Distance to the site's neighbours and change in volume per atom for point defects in crystals that contain silicon

For 14 point defects in crystals that contain silicon, the distance to the site's neighbours and change in volume per atom were calculated with PET-OMAD-S in UPET. The values are given below.

```
crystal     crystal structure                                                                defect  mean distance to neighbours (Å)  change in volume (%)
Pt4Si3Ge                   Pm                                            Ga-doped, cell of 32 atoms                           2.6688                 0.231
SiO2                 P4_2/mnm                                            Ga-doped, cell of 24 atoms                           1.9132                 3.699
SiGe7                      R3                                                              3.57% Sb                           2.6657                 1.813
Si4GeSn3                   P2                                                              6.25% Bi                           2.7899                 2.722
Si3GeC6                    Cm                                                              8.33% Ga                           2.1950                 0.805
NbV2WSi8                 Pmmm                                            Ti-doped, cell of 24 atoms                           2.6137                 1.298
Pd2Si                   P-62m                                            Al-doped, cell of 27 atoms                           2.5039                 0.583
SiGe3                     R3m                                            Sb-doped, cell of 28 atoms                           2.6061                 2.034
MoSiN2                   P3m1                                                                25% Sn                           2.0072                 6.589
TiSiGe                   Fdd2                                            Al-doped, cell of 36 atoms                           2.7346                 0.529
HfSiC2                 P6_3mc  Sb-doped, +0.8% biaxial strain in the (0001) plane, cell of 32 atoms                           2.1553                 1.376
SiC                      P3m1                                             P-doped, cell of 40 atoms                           1.8312                −0.503
HfTiSi2Ge2               F222                                            Ta-doped, cell of 36 atoms                           2.7856                 0.036
SiGe2Sn3                 P3m1                                                                 25% P                           2.5893                −0.462
```

- The largest distance to the site's neighbours in the table is found for Si4GeSn3 with 6.25% Bi (2.7899 Å), the smallest for P-doped SiC (1.8312 Å).
- The distance to the site's neighbours is of no clear help in judging the change in volume per atom for these crystals.
- The 3 crystals that contain carbon have a mean distance to the site's neighbours of 2.0605 Å, the others one of 2.5344 Å.